Table entries give the band gap, mean nearest-neighbour distance, ionisation energy and surface energy for 18 films that contain oxygen. These values come from r2SCAN calculations carried out in VASP.

<table>
<tr><th>crystal</th><th>crystal structure</th><th>film</th><th>band gap (eV)</th><th>mean nearest-neighbour distance (Å)</th><th>ionisation energy (eV)</th><th>surface energy (J/m²)</th></tr>
<tr><td>SnO2(100)</td><td>Pbcn</td><td>4.7 Å</td><td>1.85</td><td>1.9814</td><td>8.239</td><td>1.85</td></tr>
<tr><td>Ta2O5(001)</td><td>C2/c</td><td>5.4 Å</td><td>3.15</td><td>1.8292</td><td>7.810</td><td>1.74</td></tr>
<tr><td>Li2SiO3(110)</td><td>Cmc2_1</td><td>4.6 Å</td><td>4.70</td><td>1.6688</td><td>6.790</td><td>1.70</td></tr>
<tr><td>ScAlO3(11-20)</td><td>R3c</td><td>5.1 Å</td><td>4.11</td><td>1.8827</td><td>6.695</td><td>1.61</td></tr>
<tr><td>GeO2(110)</td><td>I-42d</td><td>7.2 Å</td><td>2.89</td><td>1.7076</td><td>8.429</td><td>1.61</td></tr>
<tr><td>AlAgO2(010)</td><td>Pna2_1</td><td>6.9 Å</td><td>1.28</td><td>1.8544</td><td>5.997</td><td>1.57</td></tr>
<tr><td>In2O3(0001)</td><td>R-3c</td><td>12.1 Å</td><td>1.80</td><td>2.0903</td><td>6.402</td><td>1.36</td></tr>
<tr><td>ZrHfO4(010)</td><td>Pc</td><td>5.2 Å</td><td>4.42</td><td>1.9946</td><td>7.611</td><td>1.34</td></tr>
<tr><td>MgSiO3(0001)</td><td>R-3</td><td>9.1 Å</td><td>4.56</td><td>1.8039</td><td>5.204</td><td>1.25</td></tr>
<tr><td>ZrGeO4(100)</td><td>Cmmm</td><td>9.8 Å</td><td>1.09</td><td>1.9052</td><td>7.888</td><td>1.14</td></tr>
<tr><td>LuPO4(110)</td><td>I4_1/amd</td><td>7.2 Å</td><td>5.18</td><td>1.6566</td><td>7.786</td><td>1.14</td></tr>
<tr><td>SiGeO4(001)</td><td>P2_1/c</td><td>4.7 Å</td><td>5.00</td><td>1.6441</td><td>8.508</td><td>1.12</td></tr>
<tr><td>YNbO4(001)</td><td>P2/c</td><td>10.5 Å</td><td>3.94</td><td>1.9441</td><td>7.494</td><td>1.07</td></tr>
<tr><td>TiGeO4(100)</td><td>P-42_1m</td><td>9.1 Å</td><td>2.54</td><td>1.8498</td><td>8.260</td><td>1.01</td></tr>
<tr><td>MgZnO2(001)</td><td>I4_1/amd</td><td>4.3 Å</td><td>1.77</td><td>2.1019</td><td>4.657</td><td>0.94</td></tr>
<tr><td>GeSnO4(001)</td><td>I4_1/a</td><td>10.7 Å</td><td>1.92</td><td>1.8552</td><td>8.187</td><td>0.66</td></tr>
<tr><td>CaSO4(100)</td><td>Cmcm</td><td>10.5 Å</td><td>6.42</td><td>1.6204</td><td>7.774</td><td>0.35</td></tr>
<tr><td>AgReO4(001)</td><td>I4_1/a</td><td>11.3 Å</td><td>2.20</td><td>1.8748</td><td>7.323</td><td>0.28</td></tr>
</table>

The table shows a tendency for the mean nearest-neighbour distance to decrease as the band gap increases. ZrHfO4(010) and AlAgO2(010) run against this tendency. ZrHfO4(010) has the larger band gap (4.42 eV against 1.28 eV), yet its mean nearest-neighbour distance is larger (1.9946 Å against 1.8544 Å).

The band gap ranges from 1.09 eV for ZrGeO4(100) to 6.42 eV for CaSO4(100). Averaged over the 3 crystals that contain silicon, the band gap is 4.75 eV. The remaining crystals average 2.97 eV.